Listed here are distance to the site's neighbours and change in volume per atom for 6 point defects in crystals that contain molybdenum. They were obtained from calculations with SIESTA at the vdW-DF-C09 level.

```
crystal,crystal structure,defect,mean distance to neighbours (Å),change in volume (%)
VWMo2S8,Pmm2,6.25% As,2.5583,-0.041
VMoS4,P-3m1,4.17% P,2.3732,-0.425
WMoSe3S,P3m1,"P-doped, −2% biaxial strain in the (0001) plane, cell of 24 atoms",2.4228,-1.653
Mo2TeSeS2,P3m1,"Bi-doped, cell of 24 atoms",2.8982,0.159
Mo2TeSe2S,P3m1,12.5% Br,2.6628,0.545
Mo2SeS3,P3m1,16.7% P,2.4405,-1.053
```

The distance to the site's neighbours and the change in volume per atom broadly rise together: a larger distance to the site's neighbours usually comes with a larger change in volume per atom. A counterexample is P-doped WMoSe3S against VMoS4 with 4.17% P: its distance to the site's neighbours is larger (2.4228 Å against 2.3732 Å), but its change in volume per atom of −1.653 % is smaller than the −0.425 % of VMoS4 with 4.17% P. The largest distance to the site's neighbours in the table belongs to Bi-doped Mo2TeSeS2 (2.8982 Å), the smallest to VMoS4 with 4.17% P (2.3732 Å).